Calculated values of the formation energy, density of states near the Fermi level and mean nearest-neighbour distance are reported for 6 crystals of three elements. VASP was used throughout, with LDA as the method.

| crystal | formation energy (eV/atom) | DOS within 0.2 eV of the Fermi level (states/eV per atom) | mean nearest-neighbour distance (Å) |
|---|---|---|---|
| Ti2SeS3 (P3m1) | -1.39 | 0.3 | 2.406 |
| TiMoN (R3m) | -1.07 | 0.6 | 2.056 |
| ZrTiSi2 (Cmmm) | -0.60 | 0.5 | 2.613 |
| HfTiSi2 (Cmmm) | -0.56 | 0.5 | 2.609 |
| As4Te3S3 (Immm) | 0.10 | 0.5 | 2.701 |
| Cu3Ag3Pb2 (Pmm2) | 0.17 | 0.3 | 2.660 |

A tendency for the mean nearest-neighbour distance to be larger in crystals whose formation energy is higher can be seen in the table. An exception is found for TiMoN and Ti2SeS3. The formation energy of TiMoN is higher (-1.07 eV/atom against -1.39 eV/atom), yet its mean nearest-neighbour distance is smaller (2.056 Å against 2.406 Å). The lowest formation energy is obtained for Ti2SeS3, with -1.39 eV/atom, and the highest for Cu3Ag3Pb2, with 0.17 eV/atom.